Crystals that contain zinc: minimum direct gaps

The minimum direct gaps tabulated here were calculated for 9 crystals that contain zinc. The calculations used GLLB-SC and were run in GPAW 26.7.0. Each structure had already been relaxed with PBE, and these calculations were performed on the resulting geometries. The column for mean atomic mass follows from each formula alone and is independent of the calculations.

| crystal | minimum direct gap (eV) | mean atomic mass (u) |
|---|---|---|
| ZnCd2Te2S (Cm) | 1.309 | 96 |
| ZnSnO3 (R32) | 2.797 | 46 |
| MgZnF4 (I4_1/amd) | 8.009 | 28 |
| Zn2Pb4Te5Se (Pm) | 1.519 | 140 |
| ZnCd2S3 (P3m1) | 2.380 | 64 |
| MgZn2HgS4 (P3m1) | 1.999 | 60 |
| ZnGeAsP (I2_12_12_1) | 1.066 | 61 |
| ZnCdTe2 (Pmn2_1) | 1.345 | 108 |
| Zn3Be3Se2S4 (Cm) | 4.479 | 42 |

- Crystals with a larger minimum direct gap tend, on the whole, to have a lower mean atomic mass.
- One departure from the trend involves Zn2Pb4Te5Se and ZnGeAsP. The minimum direct gap is 1.519 eV for Zn2Pb4Te5Se and 1.066 eV for ZnGeAsP, whereas the mean atomic mass is 140 u and 61 u respectively, so the mean atomic mass of Zn2Pb4Te5Se is higher despite its larger minimum direct gap.
- A mean minimum direct gap of 1.391 eV is found for the 3 crystals that contain tellurium, and one of 3.455 eV for those that do not.